# Calculated volume per atom, maximum zone-centre phonon frequency without LO shift and minimum optical phonon frequency for crystals of space group R3m

For this comparison I took 14 crystals of space group R3m and calculated their volume per atom, maximum zone-centre phonon frequency without LO shift and minimum optical phonon frequency with PET-OMat-S+D3(BJ), using UPET. No calculation lies behind the mean atomic mass. The formula fixes it.

| crystal | volume per atom (Å³) | mean atomic mass (u) | max. phonon at Γ, no LO shift (cm⁻¹) | min. optical phonon at Γ (cm⁻¹) |
|---|---|---|---|---|
| ScSb3Te4Se2 | 29.2 | 107.9 | 244.12 | 22.2 |
| MgZnCd3Te5 | 33.0 | 106.5 | 272.55 | 18.3 |
| MgZn2Cd2Te5 | 31.7 | 101.8 | 278.50 | 20.0 |
| GaInSe3 | 25.4 | 84.3 | 281.39 | 30.9 |
| Cd5TeSe2S2 | 28.4 | 91.2 | 282.93 | 19.8 |
| K4CdAsP | 36.0 | 53.5 | 328.03 | 41.4 |
| Ga4As3P | 22.2 | 66.8 | 355.77 | 46.3 |
| SiPbAs2 | 28.5 | 96.3 | 425.42 | 37.0 |
| MoS2 | 17.5 | 53.4 | 452.03 | 283.7 |
| Al4TeSe2S | 25.0 | 53.2 | 453.57 | 22.3 |
| AlIn3Sb3N | 27.3 | 93.8 | 598.82 | 42.2 |
| Y2Sc3In2N7 | 12.5 | 45.7 | 606.99 | 63.3 |
| Y2ScGaN4 | 12.3 | 43.6 | 612.42 | 75.3 |
| TiSiC2 | 11.6 | 25.0 | 756.85 | 145.9 |

I see a general tendency for the minimum optical phonon frequency to be higher when the maximum zone-centre phonon frequency without LO shift is higher. It is a tendency, not a law. The tendency does not hold for Al4TeSe2S compared with K4CdAsP. Although the maximum zone-centre phonon frequency without LO shift of Al4TeSe2S is higher (453.57 cm⁻¹ against 328.03 cm⁻¹), its minimum optical phonon frequency, 22.3 cm⁻¹, is lower than the 41.4 cm⁻¹ of K4CdAsP. A further case is Y2Sc3In2N7 compared with MoS2. Here Y2Sc3In2N7 has the higher maximum zone-centre phonon frequency without LO shift (606.99 cm⁻¹, against 452.03 cm⁻¹ for MoS2), and still its minimum optical phonon frequency of 63.3 cm⁻¹ is lower than the 283.7 cm⁻¹ I obtained for MoS2. The minimum optical phonon frequencies range from 18.3 cm⁻¹ for MgZnCd3Te5 up to 283.7 cm⁻¹ for MoS2.

These calculations do not show which of the crystals can be made in practice. Some of them exist only on paper.